## Density, bulk modulus, Young's modulus and maximum zone-centre phonon frequency without LO shift of crystals that contain platinum

This data set lists the density, bulk modulus, Young's modulus and maximum zone-centre phonon frequency without LO shift of 11 crystals that contain platinum, all calculated with MACE-MPA-0 in MACE 0.3.16.

```
crystal,structure,density (g/cm³),bulk modulus (GPa),Young's modulus (GPa),"max. phonon at Γ, no LO shift (cm⁻¹)"
CoNiPt2,Pmm2,15.50,231,220.1,216
MnNi2Pt,Pmmm,11.81,181,211.8,225
MnCo3Pd2Pt2,Pmmm,12.63,173,209.3,211
Fe2CoPt,Amm2,11.76,196,195.5,240
Ni6PtRuSi8,Pm,7.10,167,189.9,391
Fe2NiPtB4,Pm,9.74,256,183.1,639
Cu5Pt,P2/m,11.12,149,144.8,237
Mn2PdPt,Pmmm,11.28,168,138.0,236
Ni4Cu5Pt,P4/mmm,10.41,163,122.2,242
Co3PtGeS2,R-3m,8.51,112,99.1,352
La2Zn3Pt3,Amm2,10.62,76,62.8,156
```

- There is a tendency, with some exceptions, for the density to be lower in crystals where the maximum zone-centre phonon frequency without LO shift is higher.
- Not every pair follows the trend. MnNi2Pt, whose maximum zone-centre phonon frequency without LO shift is higher than that of La2Zn3Pt3 (225 cm⁻¹ versus 156 cm⁻¹), has a density of 11.81 g/cm³, which is higher than the 10.62 g/cm³ found for La2Zn3Pt3.
- Of all crystals in the table, CoNiPt2 has the highest density (15.50 g/cm³) and Ni6PtRuSi8 the lowest (7.10 g/cm³).

Not every crystal here is known to be makeable. Calculations like these cannot settle that, and some of the crystals exist only on paper.